**Calculated elastic constant C12 and lattice parameter a of crystals with the Heusler structure**

In the table, 11 crystals with the Heusler structure are given with their elastic constant C12 and lattice parameter a, which were obtained from PBEsol calculations in VASP 6.6.1.

```json
[
  {"crystal": "MnNi2Si", "C12 (GPa)": 203.13, "a (Å)": 5.6209},
  {"crystal": "AlFe2Mo", "C12 (GPa)": 223.19, "a (Å)": 5.7815},
  {"crystal": "LiGa2Co", "C12 (GPa)": 101.05, "a (Å)": 5.7898},
  {"crystal": "HfAlNi2", "C12 (GPa)": 143.29, "a (Å)": 6.0156},
  {"crystal": "TiTaRu2", "C12 (GPa)": 212.78, "a (Å)": 6.1894},
  {"crystal": "LiHfPd2", "C12 (GPa)": 132.09, "a (Å)": 6.2944},
  {"crystal": "Li2InCd", "C12 (GPa)": 31.47, "a (Å)": 6.5846},
  {"crystal": "CaCdPd2", "C12 (GPa)": 95.99, "a (Å)": 6.6473},
  {"crystal": "CsNa2P", "C12 (GPa)": 11.80, "a (Å)": 7.5166},
  {"crystal": "Ac2ZnPb", "C12 (GPa)": 40.71, "a (Å)": 7.9718},
  {"crystal": "CsNa2Bi", "C12 (GPa)": 8.30, "a (Å)": 8.1241}
]
```

A tendency can be seen for the elastic constant C12 to be lower in crystals whose lattice parameter a is larger. TiTaRu2 and LiGa2Co go against this. Although the lattice parameter a of TiTaRu2 (6.1894 Å) is larger than that of LiGa2Co (5.7898 Å), a higher elastic constant C12 is obtained for TiTaRu2: 212.78 GPa against 101.05 GPa.